**Notes on ionisation energy and electron affinity of sheets that contain selenium**

Below are the ionisation energy and electron affinity for 9 sheets that contain selenium. All values are my own calculations, done with rev-vdW-DF2 in VASP 6.6.1. The geometries come from an earlier relaxation with PBE+D3(BJ).

| crystal | form | ionisation energy (eV) | electron affinity (eV) |
|---|---|---|---|
| GaSe | single layer | 6.047 | 4.094 |
| GeAsSe | 2 layers | 5.747 | 4.151 |
| Mo2SeS3 | 2 layers | 5.850 | 4.649 |
| InSe | 2 layers | 5.811 | 4.862 |
| Sb2Se3 | 3 layers | 5.301 | 5.170 |
| ZrHf2Se6 | single layer | 5.662 | 5.229 |
| HfSe2 | 5 layers | 5.670 | 5.339 |
| SnSeS | single layer | 6.298 | 5.412 |
| GeSnSe4 | single layer | 5.912 | 5.715 |

I see no clear relation between electron affinity and ionisation energy in this table. I get the highest ionisation energy for SnSeS, at 6.298 eV, and the lowest ionisation energy for Sb2Se3, at 5.301 eV.